## The minimum direct gaps of crystals that contain lead from calculation

The table lists the minimum direct gaps of 18 crystals that contain lead, calculated with PBE in VASP. Structural relaxation had been performed beforehand with PBEsol. The mean atomic mass was not a result of the calculations but followed from the chemical formula.

| crystal | structure | mean atomic mass (u) | minimum direct gap (eV) |
|---|---|---|---|
| ZrAl2PbO6 | I-42m | 44.84 | 2.91 |
| SrCaTiPbO6 | I-4 | 47.88 | 1.83 |
| CaZr2PbO6 | P4/mmm | 52.57 | 2.97 |
| K2PbO3 | Cmcm | 55.57 | 1.19 |
| Zr2SnPbO6 | P4/mmm | 60.44 | 2.06 |
| PbZrO3 | I4/m | 69.28 | 2.31 |
| Ce2SnPbO6 | R3 | 70.21 | 1.25 |
| BaSrHfPbO6 | F-43m | 70.66 | 2.55 |
| TaAlPb2O6 | P4/mmm | 71.83 | 1.51 |
| ZrPbSeO2 | P4/mmm | 81.88 | 1.09 |
| Pb2O3 | P2_1/c | 92.48 | 1.23 |
| GePbSeS | Pmn2_1 | 97.72 | 0.40 |
| Au2GePbSe4 | I-4 | 123.71 | 0.69 |
| Pb2TeS | C2/m | 143.51 | 0.56 |
| CsPbI3 | Pnma | 144.16 | 2.51 |
| Pb6Te3Se2S | C2/m | 151.33 | 0.50 |
| Pb2TeSe | R-3m | 155.24 | 0.48 |
| HgPb3Te3Se | R3m | 160.50 | 0.63 |

The minimum direct gap ranged from 0.40 eV for GePbSeS to 2.97 eV for CaZr2PbO6. Crystals with a larger minimum direct gap mostly showed a lower mean atomic mass. The tendency did not hold for CsPbI3 compared with K2PbO3: with a larger minimum direct gap (2.51 eV against 1.19 eV), CsPbI3 had a higher mean atomic mass, 144.16 u against 55.57 u. A mean minimum direct gap of 0.63 eV was found for the 6 crystals that contain selenium, and one of 1.91 eV for the rest. Despite a similar minimum direct gap, 2.55 eV for BaSrHfPbO6 and 2.51 eV for CsPbI3, their mean atomic mass differed markedly, at 70.66 u and 144.16 u.